Below you'll find formation energy and volume per atom of 10 crystals that contain copper, as calculated with PET-MAD-S 1.6 in UPET 0.3.1. Mean atomic mass in the table comes from the formula, not from the calculations.

| crystal | mean atomic mass (u) | formation energy (eV/atom) | volume per atom (Å³) |
|---|---|---|---|
| CaCuSb (P6_3/mmc) | 75 | -0.7909 | 23.4 |
| CsZrCuN2 (P-4m2) | 63 | -0.7054 | 19.9 |
| Cu2ZnSnSe4 (I-4) | 78 | -0.4782 | 23.2 |
| CuBr (zinc blende) | 72 | -0.4233 | 22.5 |
| CuSe (wurtzite) | 71 | -0.1830 | 20.1 |
| Zr2Cu (I4/mmm) | 82 | -0.1342 | 19.3 |
| Mg3Cu5 (C222) | 49 | -0.0138 | 14.0 |
| Cu3Sn (P6_3/mmc) | 77 | 0.0302 | 14.1 |
| ZnCuSn (Fmmm) | 83 | 0.0698 | 18.4 |
| CsCuSnN2 (P-4m2) | 69 | 0.3431 | 19.9 |

There is a tendency for volume per atom and formation energy to move in opposite directions: where the volume per atom is larger, the formation energy is usually lower. CsCuSnN2 goes against this: its volume per atom is larger than that of Mg3Cu5 (19.9 Å³ against 14.0 Å³), yet its formation energy is higher, 0.3431 eV/atom against -0.0138 eV/atom.